Here are 7 films that contain oxygen with their density of states near the Fermi level, work function and maximum atomic spin moment. These values come from AM05 calculations run in SIESTA. Before these calculations, the structures had been relaxed with a different method, PBE.

| crystal | crystal structure | film | DOS within 0.2 eV of the Fermi level (states/eV per atom) | work function (eV) | max. spin moment of an atom (μB) |
|---|---|---|---|---|---|
| V2O3(0001) | R-3c | 7.2 Å | 0.68 | 2.79 | 2.00 |
| Cu3SeO2(101) | – | 8 Å, Se at the surface | 0.50 | 4.97 | 0.22 |
| Cu3SO2(101) | – | 8 Å, S at the surface | 0.49 | 5.32 | 0.24 |
| V2SeO3(100) | – | 9 Å, Se at the surface | 0.46 | 5.10 | 1.41 |
| VO2(100) | – | 9 Å, O at the surface | 0.43 | 5.53 | 1.33 |
| V2SO3(100) | – | 9 Å, S at the surface | 0.43 | 5.65 | 1.36 |
| TiVO4(100) | Cmmm | 13.0 Å | 0.30 | 5.55 | 0.96 |

If you sort by work function, V2SO3(100) comes out on top with 5.65 eV and V2O3(0001) at the bottom with 2.79 eV. On the whole, work function and density of states near the Fermi level move in opposite directions here. Where the work function is larger, the density of states near the Fermi level is usually lower. Compare Cu3SO2(101) with V2SeO3(100). Although Cu3SO2(101) has the larger work function, 5.32 eV against 5.10 eV, its density of states near the Fermi level of 0.49 states/eV per atom is higher than that of V2SeO3(100), 0.46 states/eV per atom.